Listed are 8 cadmium-doped crystals with their change in volume per atom and density of states near the Fermi level, each calculated with PBEsol in the unnamed plane-wave code.

| crystal | crystal structure | defect | change in volume (%) | DOS within 0.4 eV of the Fermi level (states/eV per atom) |
|---|---|---|---|---|
| Cu2GeS3 | Imm2 | Cd-doped, cell of 30 atoms | 3.034 | 0.1 |
| Ti2InC | P6_3/mmc | Cd-doped, cell of 32 atoms | -0.064 | 0.4 |
| Ti4O5 | I4/m | Cd-doped, cell of 36 atoms | 2.314 | 0.4 |
| Al3In | I4/mmm | Cd-doped, cell of 32 atoms | 1.068 | 0.4 |
| AlCo | CsCl type | Cd-doped, cell of 32 atoms | 1.781 | 0.5 |
| AgPd2Sn | P4/mmm | Cd-doped, cell of 32 atoms | 1.205 | 0.5 |
| CaPd5 | P6/mmm | Cd-doped, cell of 36 atoms | -0.592 | 0.8 |
| InPt7 | Fm-3m | Cd-doped, cell of 64 atoms | -0.102 | 1.1 |

On the whole, the density of states near the Fermi level falls as the change in volume per atom rises, though not in every case. A counterexample is Cd-doped AlCo, whose change in volume per atom of 1.781 % is larger than the -0.064 % of Cd-doped Ti2InC, while its density of states near the Fermi level, 0.5 states/eV per atom, is higher than the 0.4 states/eV per atom found for Cd-doped Ti2InC. Averaged over the 3 crystals that contain indium, the change in volume per atom is 0.301 %, against 1.548 % for the rest. The change in volume per atom ranges from -0.592 % for Cd-doped CaPd5 to 3.034 % for Cd-doped Cu2GeS3.